# Results for films that contain tin: work function and mean nearest-neighbour distance

Listed here are work function and mean nearest-neighbour distance for 13 films that contain tin. They were obtained from calculations with VASP at the LDA level.

```
crystal           crystal structure                     film  work function (eV)  mean nearest-neighbour distance (Å)
Mg3Sn(0001)                       –  10 Å, Mg at the surface               3.811                                 3.06
Ni3Sn4(001)                    C2/m                    9.9 Å               4.570                                 2.51
Si2Sn(110)                 I4_1/amd                    8.7 Å               4.838                                 2.48
LiMg2Sn(010)                     Cm                    6.5 Å               3.684                                 2.91
Mg3Cd3Sn2(0001)                   –  10 Å, Cd at the surface               4.226                                 3.07
Mg5Al6Sn4(11-20)                  –   7 Å, Sn at the surface               3.881                                 2.83
AlCu3Sn2(10-10)                   –  11 Å, Al at the surface               4.402                                 2.50
Cu3Sn(100)                     Pmmn                    8.4 Å               4.905                                 2.56
Cu3PdSn2(10-10)                   –  11 Å, Pd at the surface               4.411                                 2.46
CuAuSn2(010)                   Pnnm                    7.2 Å               4.545                                 2.62
CaMg2Sn3(100)                     –  11 Å, Ca at the surface               2.949                                 2.92
Mg2CdSn3(100)                     –  11 Å, Cd at the surface               4.330                                 2.90
SnPbSb2(11-20)                  R3m                    4.1 Å               4.213                                 2.99
```

In general, the work function is smaller where the mean nearest-neighbour distance is larger. The relation is a tendency, not a rule. A counterexample is Mg3Cd3Sn2(0001) against LiMg2Sn(010): its mean nearest-neighbour distance is larger (3.07 Å against 2.91 Å), but its work function of 4.226 eV is larger than the 3.684 eV of LiMg2Sn(010). The mean nearest-neighbour distance ranges from 2.46 Å for Cu3PdSn2(10-10) to 3.07 Å for Mg3Cd3Sn2(0001). CaMg2Sn3(100) (mean nearest-neighbour distance 2.92 Å) and Mg2CdSn3(100) (mean nearest-neighbour distance 2.90 Å) are nearly matched in mean nearest-neighbour distance. Their work functions, 2.949 eV and 4.330 eV, are not.